### Comparing point defects in crystals that contain platinum by density of states near the Fermi level and change in volume per atom

Here we look at 11 point defects in crystals that contain platinum. For each one, the table gives the density of states near the Fermi level and change in volume per atom as calculated with r2SCAN using the unnamed code.

```
crystal	crystal structure	defect	DOS within 0.4 eV of the Fermi level (states/eV per atom)	change in volume (%)
Al3Pt2	P-3m1	Sn-doped, cell of 45 atoms	0.2	1.0
CoPtSiGe	Pmc2_1	Ga-doped, cell of 32 atoms	0.3	1.9
BaPtSi3	I4mm	Ag-doped, cell of 25 atoms	0.3	1.5
CoPtO2	R-3m	Cl-doped, cell of 28 atoms	0.4	4.0
CuPt	R-3m	Au-doped, cell of 32 atoms	0.5	0.5
ThLaPt4Si4	Cmmm	Ga-doped, cell of 30 atoms	0.5	1.2
Ti3PtSi4	Pm	Ta-doped, cell of 32 atoms	0.6	0.3
Co13Pt3	P-6m2	Fe-doped, cell of 48 atoms	0.8	-0.7
Pt	fcc	Sn-doped, cell of 27 atoms	1.3	0.9
Pt5Rh3	I4/mmm	Ag-doped, cell of 32 atoms	1.5	0.3
Pt3Rh	Cu3Au type	8.33% Pd	1.6	-0.2
```

As a general pattern, the change in volume per atom tends to be smaller where the density of states near the Fermi level is higher. Some crystals may not follow it. Looking closely, Cl-doped CoPtO2 and Sn-doped Al3Pt2 do not fit the pattern. The density of states near the Fermi level is 0.4 states/eV per atom for Cl-doped CoPtO2 and 0.2 states/eV per atom for Sn-doped Al3Pt2, while the change in volume per atom is 4.0 % for Cl-doped CoPtO2 and 1.0 % for Sn-doped Al3Pt2, so the change in volume per atom of Cl-doped CoPtO2 is larger.